Crystals that contain antimony compared by densities of states near the Fermi level

The rows hold 12 crystals that contain antimony. Their densities of states near the Fermi level are calculated values, obtained with LAK in VASP 6.6.1. The geometries come from an earlier relaxation with PBE. The mean atomic mass is not a calculated result. It follows from the formula.

```
crystal             mean atomic mass (u)  DOS within 0.2 eV of the Fermi level (states/eV per atom)
BaCrSb2 (I4/mmm)                   108.2                                                       0.64
PtSb (NiAs type)                   158.4                                                       0.43
ZrPbSbN (P3m1)                     108.5                                                       0.40
Li5Sb (R32)                         26.1                                                       0.35
PdSb (NiAs type)                   114.1                                                       0.43
La2CuAgSb4 (P-4m2)                 117.0                                                       0.25
Pb2SbCl (P4/mmm)                   142.9                                                       0.23
Ca2FeSbO6 (P4/mmm)                  35.4                                                       0.08
Li4Cu2GeSb (P-4m2)                  43.7                                                       0.21
MnSb (NiAs type)                    88.3                                                       0.39
Mn2AlSb (P2_1)                      64.7                                                       0.56
NiSb (zinc blende)                  90.2                                                       0.82
```

Across these rows, density of states near the Fermi level and mean atomic mass vary without a clear pattern. At the top for density of states near the Fermi level stands NiSb, with 0.82 states/eV per atom. At the bottom stands Ca2FeSbO6, with 0.08 states/eV per atom.

Whether each of these crystals can be made is not shown by such calculations. Some are purely hypothetical.